### Films that contain aluminium and their calculated surface energy, mean nearest-neighbour distance and work function

Listed here are 10 films that contain aluminium together with their surface energy, mean nearest-neighbour distance and work function, which were computed with PBE using VASP.

| crystal | crystal structure | film | surface energy (J/m²) | mean nearest-neighbour distance (Å) | work function (eV) |
|---|---|---|---|---|---|
| Al3B2As3P2(11-20) | R3m | 5.6 Å | 0.70 | 2.1533 | 4.812 |
| MgAlAg2(110) | Heusler | 4.6 Å | 0.73 | 2.7936 | 4.079 |
| AlAg(11-20) | R-3m | 7.4 Å | 0.79 | 2.7584 | 4.356 |
| SrAl4(100) | I4/mmm | 8.9 Å | 0.80 | 2.8122 | 3.724 |
| Al2Pd(111) | antifluorite | 10.3 Å | 1.09 | 2.5303 | 4.181 |
| Al2Pt(110) | antifluorite | 16.8 Å | 1.33 | 2.5484 | 4.508 |
| AlNi(110) | CsCl type | 12.3 Å | 1.56 | 2.4744 | 4.777 |
| Al3Co(110) | P4/mmm | 9.7 Å | 1.60 | 2.5125 | 4.492 |
| Al3NiRhIr(110) | P4mm | 6.3 Å | 1.72 | 2.5245 | 4.850 |
| Al2CoRu(110) | Heusler | 8.3 Å | 2.28 | 2.5092 | 4.722 |

The mean nearest-neighbour distance is largest for SrAl4(100), at 2.8122 Å, and smallest for Al3B2As3P2(11-20), at 2.1533 Å. There is a general tendency for the work function to be smaller in crystals whose mean nearest-neighbour distance is larger. The tendency does not hold for every pair. Al3NiRhIr(110) has the larger mean nearest-neighbour distance (2.5245 Å against 2.4744 Å for AlNi(110)), yet its work function of 4.850 eV is larger than that of AlNi(110), at 4.777 eV.